# Crystals of space group Pm-3m that contain sulfur and their band gaps

Here we collect the band gaps of 6 crystals of space group Pm-3m that contain sulfur. The values come from calculations with PBE, run in FLEUR. All structures were first relaxed with r2SCAN. The calculations here used those structures. Unlike the other columns, the mean atomic mass is not computed. It is fixed by the formula. With PBE, band gaps usually come out smaller than in experiment.

\begin{tabular}{lrr}
\hline
crystal & band gap (eV) & mean atomic mass (u) \\
\hline
Sr4SeS3 & 2.43 & 66 \\
Sr4Se3S & 2.29 & 77 \\
Pb4TeS3 & 0.18 & 132 \\
Mg3PbS4 & 0.00 & 51 \\
Cd3PbS4 & 0.00 & 84 \\
MgPb3S4 & 0.00 & 97 \\
\hline
\end{tabular}

In this set, the mean atomic mass does not follow the band gap in any clear way.